The table below lists the transverse speed of sound, mean nearest-neighbour distance and elastic constant C13 of 19 crystals of three elements, as calculated with r2SCAN in GPAW. The mean atomic mass listed for each crystal is fixed by its formula rather than computed.

| crystal | structure | transverse speed of sound (km/s) | mean nearest-neighbour distance (Å) | mean atomic mass (u) | C13 (GPa) |
|---|---|---|---|---|---|
| NaLi5Sb2 | P3m1 | 2.718 | 2.783 | 38 | 7 |
| NaBeAs | P6_3/mmc | 3.445 | 2.516 | 36 | 10 |
| NaAuTe | P6_3/mmc | 1.330 | 2.940 | 116 | 11 |
| KNaSe | P4/nmm | 2.114 | 3.090 | 47 | 13 |
| KLiS | P6_3/mmc | 3.387 | 2.716 | 26 | 15 |
| ZnCd2Te3 | P3m1 | 1.718 | 2.735 | 112 | 28 |
| Zn2CdTe3 | P3m1 | 1.903 | 2.668 | 104 | 28 |
| NaGaSe2 | I-42d | 1.500 | 2.534 | 63 | 28 |
| Hg3TeS2 | P3m1 | 1.280 | 2.613 | 132 | 36 |
| ZnCdTe2 | I-42d | 1.840 | 2.691 | 108 | 37 |
| Ga3As2P | P3m1 | 3.195 | 2.414 | 65 | 37 |
| GaAuTe2 | I-42d | 1.719 | 2.672 | 130 | 45 |
| Hg3Se2S | I-4m2 | 1.324 | 2.635 | 132 | 47 |
| GaInAs2 | I-42d | 2.607 | 2.509 | 84 | 49 |
| Ga3SbP2 | I-4m2 | 3.145 | 2.438 | 65 | 53 |
| GaInP2 | P-4m2 | 3.114 | 2.433 | 62 | 59 |
| AgGaS2 | I-42d | 2.024 | 2.363 | 60 | 61 |
| ZnSiP2 | I-42d | 4.205 | 2.284 | 39 | 68 |
| GaBP2 | P-4m2 | 4.784 | 2.120 | 36 | 74 |

Of the crystals listed, GaBP2 has the highest transverse speed of sound, 4.784 km/s, and Hg3TeS2 has the lowest transverse speed of sound, 1.280 km/s. An inverse relation between transverse speed of sound and mean atomic mass is observed: a higher transverse speed of sound mostly goes with a lower mean atomic mass. Compare Ga3As2P and KNaSe: the transverse speed of sound is higher for Ga3As2P (3.195 km/s against 2.114 km/s), whereas the mean atomic mass of Ga3As2P is higher (65 u against 47 u). This does not follow the tendency. For Zn2CdTe3 and NaGaSe2, the tendency is not followed either. Zn2CdTe3 is found to have the higher transverse speed of sound of the two (1.903 km/s and 1.500 km/s, respectively), whereas the mean atomic mass calculated for Zn2CdTe3 (104 u) is higher than that calculated for NaGaSe2 (63 u). Separating the 5 crystals that contain phosphorus from the others gives mean transverse speeds of sound of 3.689 km/s and 2.065 km/s, respectively.